### Results for crystals of space group Cmmm: density and volume per atom

For 7 crystals of space group Cmmm, density and volume per atom were calculated with WC using Quantum ESPRESSO. The results are given below. The column for mean atomic mass is computed from the formula alone.

| crystal | mean atomic mass (u) | density (g/cm³) | volume per atom (Å³) |
|---|---|---|---|
| TaW | 182 | 18.2 | 16.619 |
| TaMo | 138 | 14.0 | 16.478 |
| TaNb | 137 | 12.8 | 17.717 |
| TiTaSi2 | 71 | 7.9 | 14.989 |
| NbCoO4 | 36 | 5.9 | 10.103 |
| Sc2AlInN4 | 36 | 5.5 | 10.870 |
| Al3Ag | 47 | 4.8 | 16.353 |

The largest volume per atom in the table belongs to TaNb (17.717 Å³), the smallest to NbCoO4 (10.103 Å³). The data show a tendency for volume per atom to increase with mean atomic mass: entries with a higher mean atomic mass mostly have a larger volume per atom. Compared with TaNb, TaW has a higher mean atomic mass (182 u against 137 u) but a smaller volume per atom (16.619 Å³ against 17.717 Å³), contrary to the tendency.